# Crystals of three elements and their calculated minimum optical phonon frequency and transverse speed of sound

Listed below are the calculated minimum optical phonon frequency and transverse speed of sound of 12 crystals of three elements. The calculations were done with MACE-MPA-0+D3(BJ) in MACE.

\begin{tabular}{lrrr}
\hline
crystal & structure & min. optical phonon at Γ (cm⁻¹) & transverse speed of sound (km/s) \\
\hline
Cd3S3O10 & P2\_1 & 34.37 & 1.888 \\
In3SbP2 & Cc & 43.20 & 2.104 \\
Ga4InP5 & R3m & 46.59 & 2.987 \\
In8As5P3 & P2 & 50.92 & 2.123 \\
ZnSiO3 & Amm2 & 72.03 & 3.542 \\
ZrZnO3 & R3c & 76.72 & 3.344 \\
Si2PbN4 & Imma & 80.02 & 4.232 \\
SnSiO4 & P2\_1 & 82.37 & 2.603 \\
Al4GaP5 & Imm2 & 85.60 & 3.964 \\
TaNb3N4 & Pmm2 & 98.00 & 4.134 \\
TaNbSb2 & Imm2 & 104.69 & 2.752 \\
SiGe5N8 & R-3m & 162.55 & 5.272 \\
\hline
\end{tabular}

Among the crystals in the table, SiGe5N8 has the highest minimum optical phonon frequency (162.55 cm⁻¹) and Cd3S3O10 has the lowest minimum optical phonon frequency (34.37 cm⁻¹). In most cases, a higher minimum optical phonon frequency goes together with a higher transverse speed of sound.

A comparison of TaNbSb2 with Si2PbN4 runs against this tendency: TaNbSb2 has a higher minimum optical phonon frequency (104.69 cm⁻¹ against 80.02 cm⁻¹), and yet its transverse speed of sound, 2.752 km/s, is lower than the 4.232 km/s of Si2PbN4. The mean minimum optical phonon frequency is 113.52 cm⁻¹ for the 3 crystals that contain nitrogen and 66.28 cm⁻¹ for all other entries.